### Worked example: elastic constant C44, formation energy and elastic constant C11 of crystals of space group Pm-3m

The table holds calculated elastic constant C44, formation energy and elastic constant C11 for 9 crystals of space group Pm-3m. The method was PBEsol, and the program was Quantum ESPRESSO.

| crystal | C44 (GPa) | formation energy (eV/atom) | C11 (GPa) |
|---|---|---|---|
| Ta3AlC | 12 | -0.139 | 254.84 |
| Ti3AlGe | 16 | 0.247 | 274.02 |
| Na3AgO | 18 | -0.617 | 60.81 |
| YB6 | 33 | -0.399 | 470.49 |
| Ti3InN | 50 | -1.003 | 194.35 |
| Ti3AlB | 85 | -0.404 | 330.15 |
| Cr3AlN | 90 | -0.393 | 498.91 |
| ZrHf3N4 | 124 | -1.955 | 618.47 |
| HfTi3CN3 | 172 | -1.716 | 643.73 |

Ti3AlGe has the highest formation energy in the table, 0.247 eV/atom. The lowest formation energy belongs to ZrHf3N4, with -1.955 eV/atom. Sort the crystals by formation energy. The elastic constant C44 then mostly falls. So a higher formation energy tends to mean a lower elastic constant C44. Not every pair follows the trend. Take Cr3AlN and Na3AgO, with a formation energy of -0.393 eV/atom and -0.617 eV/atom. The elastic constant C44 values are 90 GPa and 18 GPa. So the elastic constant C44 of Cr3AlN is higher, against the trend.